The values below are calculated with WC in FLEUR and cover the densities of states near the Fermi level of 6 crystals of space group I4/mmm that contain oxygen. The calculations start from structures relaxed with PBE. The calculations do not produce the mean atomic mass, which follows from the chemical formula.

| crystal | mean atomic mass (u) | DOS within 0.2 eV of the Fermi level (states/eV per atom) |
|---|---|---|
| Nd2SbO2 | 88 | 5.20 |
| Ce2TeO2 | 88 | 2.36 |
| Tb2BiO2 | 112 | 2.34 |
| Sr2Ti2Sb2OF2 | 63 | 0.40 |
| Sr2CrO4 | 42 | 0.40 |
| Sr2VO4 | 41 | 0.34 |

In most cases, the crystal with the higher mean atomic mass also has the higher density of states near the Fermi level. The tendency does not hold for Tb2BiO2 and Nd2SbO2. With a mean atomic mass of 112 u, Tb2BiO2 exceeds Nd2SbO2 (88 u) in this respect, but its density of states near the Fermi level of 2.34 states/eV per atom is lower than that of Nd2SbO2, which is 5.20 states/eV per atom. Nd2SbO2 has the highest density of states near the Fermi level in the table (5.20 states/eV per atom), and Sr2VO4 has the lowest density of states near the Fermi level (0.34 states/eV per atom).